## Distance to the site's neighbours, substitution energy and change in volume per atom for a set of selenium-doped crystals

Each row gives the calculated distance to the site's neighbours, substitution energy and change in volume per atom of one of 9 selenium-doped crystals (r2SCAN, VASP 6.6.1).

```
crystal,crystal structure,defect,mean distance to neighbours (Å),substitution energy (eV),change in volume (%)
InN,wurtzite,"Se-doped, cell of 48 atoms",2.102,4.50,0.3
KTiPBr2,P-6m2,"Se-doped, cell of 35 atoms",2.544,-1.53,0.6
Al4SbAs3,P-43m,"Se-doped, cell of 32 atoms",2.564,-0.38,-1.8
SrCuP,P6_3/mmc,"Se-doped, cell of 24 atoms",2.565,-0.19,1.3
TaSnS2,P6_3/mmc,"Se-doped, cell of 32 atoms",2.581,0.57,0.8
MgCd5S6,P3m1,"Se-doped, cell of 36 atoms",2.635,0.14,0.7
CdHgS2,R3m,"Se-doped, cell of 28 atoms",2.648,0.07,0.9
NaCl,rock salt,"Se-doped, cell of 32 atoms",2.900,3.77,1.8
BaNa2S2,P-3m1,"Se-doped, cell of 30 atoms",3.053,0.10,0.9
```

Where the distance to the site's neighbours is larger, the change in volume per atom tends to be larger too. Se-doped MgCd5S6 goes against this: its distance to the site's neighbours is larger than that of Se-doped SrCuP (2.635 Å against 2.565 Å), yet its change in volume per atom is smaller (0.7 % against 1.3 %). Se-doped Al4SbAs3 and Se-doped SrCuP have nearly the same distance to the site's neighbours (2.564 Å, 2.565 Å) but clearly different changes in volume per atom (-1.8 %, 1.3 %). Neutral defects only, and atoms are exchanged with the pure elements.